The table lists the effective electron mass and minimum direct gap of 9 crystals that contain tin, calculated with r2SCAN+D3(BJ) in GPAW 26.7.0. The calculations used structures that had previously been relaxed with PBE+D3(BJ). Unlike the other columns, the mean atomic mass was not calculated but taken from the formula.

```
crystal,structure,electron mass (mₑ),minimum direct gap (eV),mean atomic mass (u)
MgSnO2,P4mm,0.501,2.3,43.75
GeSn3O8,P2/m,0.302,2.4,46.40
ZnSnO2,P4mm,0.528,2.1,54.02
ZnSn3O4,P4mm,0.499,1.9,60.69
CdSnO2,P4mm,0.375,1.3,65.78
Sn3SeS5,P3m1,0.377,1.6,66.16
CdSn3O4,P4mm,0.920,1.4,66.57
Sn2Se3S,P-3m1,0.302,1.2,84.40
SnPbBr6,R3,1.228,2.0,100.67
```

On the whole, the minimum direct gap and the mean atomic mass move in opposite directions, with a larger minimum direct gap mostly matching a lower mean atomic mass. A departure from this pattern appears for SnPbBr6 and CdSnO2. The minimum direct gap is larger for SnPbBr6 (2.0 eV) than for CdSnO2 (1.3 eV), yet the mean atomic mass is higher for SnPbBr6 (100.67 u) than for CdSnO2 (65.78 u). Of all crystals listed, GeSn3O8 has the largest minimum direct gap (2.4 eV), while Sn2Se3S has the smallest minimum direct gap (1.2 eV).